We calculated band gap and lattice parameter a for 7 crystals with the half-Heusler structure that contain tin. All values come from rSCAN calculations carried out in GPAW 26.7.0.

| crystal | band gap (eV) | a (Å) |
|---|---|---|
| LuCdSn | 0.00 | 6.793 |
| ScAgSn | 0.00 | 6.479 |
| TiNiSn | 0.54 | 5.897 |
| ScAuSn | 0.22 | 6.468 |
| LuHgSn | 0.00 | 6.841 |
| ScCuSn | 0.00 | 6.195 |
| TiPtSn | 0.95 | 6.186 |

On the whole, band gap and lattice parameter a move in opposite directions here: where the band gap is larger, the lattice parameter a is mostly smaller. A departure from this pattern is seen for ScAuSn and ScCuSn. Their band gaps are 0.22 eV and 0.00 eV, so ScAuSn has the larger band gap, but the lattice parameters a are 6.468 Å and 6.195 Å, so the lattice parameter a of ScAuSn is larger. In lattice parameter a, the table spans from TiNiSn, at 5.897 Å, up to LuHgSn, at 6.841 Å. In the series ScCuSn 6.195 Å, ScAgSn 6.479 Å, ScAuSn 6.468 Å, only one element changes, moving down a group of the periodic table, but the lattice parameter a does not change in a single direction.